Surface energy and minimum direct gap for a set of films with (0001) faces

The table below lists the surface energy and minimum direct gap of 6 films with (0001) faces, calculated with PBEsol in ABINIT 10.8.3.

| crystal | crystal structure | film | surface energy (J/m²) | minimum direct gap (eV) |
|---|---|---|---|---|
| Y2O3(0001) | P-3m1 | 17.3 Å | 0.9 | 4.3 |
| Si3N4(0001) | P6_3/m | 5.8 Å | 2.8 | 2.3 |
| SiO2(0001) | P3_221 | 7.3 Å | 2.4 | 3.6 |
| Ga2O3(0001) | R-3c | 9.0 Å | 1.1 | 2.9 |
| Te(0001) | P3_121 | 6.0 Å | 0.2 | 1.0 |
| Al2O3(0001) | R-3c | 10.8 Å | 1.8 | 4.9 |

Of all crystals in the table, Si3N4(0001) has the highest surface energy (2.8 J/m²), and Te(0001) has the lowest surface energy (0.2 J/m²). If you sort the crystals by minimum direct gap, the surface energy column shows no clear pattern.